This memo covers 17 crystals that contain oxygen. For each one the table gives formation energy and net spin moment per atom, as calculated with PBEsol in CP2K 2026.2.

| crystal | formation energy (eV/atom) | net moment per atom (μB) |
|---|---|---|
| Sr3ZrIrO7 (I4mm) | -2.56 | 0.05 |
| Na2FeO4 (Cmcm) | -1.38 | 0.29 |
| La2Ti3MnO10 (I-4m2) | -3.09 | 0.31 |
| Cr2O3 (R-3c) | -2.04 | 1.20 |
| V2WMoO10 (P-4) | -2.18 | 0.10 |
| Rb2FeO4 (Cmcm) | -1.47 | 0.29 |
| HfVO4 (P-4m2) | -2.89 | 0.17 |
| Mn3O4 (Fd-3m) | -1.71 | 0.42 |
| Ca2TiMn2O8 (C2/m) | -2.60 | 0.46 |
| ScTiO3 (R3c) | -3.28 | 0.19 |
| TaFePb2O6 (I4/m) | -1.83 | 0.50 |
| HfTi2NbO8 (Cmm2) | -3.11 | 0.05 |
| MgCd2CoO4 (Cm) | -1.26 | 0.00 |
| CaFe2O4 (I4_1/amd) | -1.74 | 0.00 |
| Sr2VO4 (I4/mmm) | -2.86 | 0.12 |
| MgNi4O8 (R-3m) | -1.07 | 0.15 |
| Ca2Mn3O8 (C2/m) | -2.32 | 0.69 |

There is no obvious pattern connecting formation energy with net spin moment per atom in the table.